The minimum direct gap and electron affinity shown here for 17 films that contain tin come from PBE calculations run in CP2K. All geometries were relaxed with PBEsol first, and the values here were calculated on those.

```
crystal            crystal structure                     film  minimum direct gap (eV)  electron affinity (eV)
BaSrSnO4(001)                      –  13 Å, Sr at the surface                      2.5                   1.991
Ca2SnO4(010)                    Pbam                    9.7 Å                      2.8                   2.366
Ge2SnC3(010)                    Imm2         15.0 Å, H-capped                      1.7                   2.640
Mg2SnS3(010)                    Immm                    8.2 Å                      1.3                   3.450
SnPb4Se5(100)                 I4/mmm                    8.6 Å                      0.9                   3.708
SnPbTeSe(11-20)                  R3m                    8.8 Å                      0.8                   3.772
ScAuSn(110)             half-Heusler                    4.5 Å                      0.3                   3.792
GeSnTeSe(010)                     Cm                    4.2 Å                      0.8                   3.825
Mg2SnO4(010)                    Pbam                   14.7 Å                      3.0                   3.905
SnGeSiC(11-20)                  P3m1                    3.7 Å                      0.7                   4.011
Cd2SnTeSe2(11-20)               P3m1                    8.4 Å                      0.4                   4.040
HfSnO4(010)                   P2_1/m                    5.2 Å                      1.9                   4.186
Sn4Pb2Te3Se3(110)               P2/m                    7.6 Å                      0.7                   4.356
MgSnAs2(11-20)                   R3m                    8.6 Å                      0.6                   4.461
TiSnO4(100)                    I-4m2                    3.8 Å                      3.3                   4.931
HfSnS4(110)                     Imma                   10.2 Å                      1.1                   5.196
CdSnO3(001)                     Pnma                    5.5 Å                      1.0                   5.365
```

Among these, CdSnO3(001) has the largest electron affinity (5.365 eV) and BaSrSnO4(001) has the smallest electron affinity (1.991 eV). For this set, the minimum direct gap and the electron affinity look largely unrelated.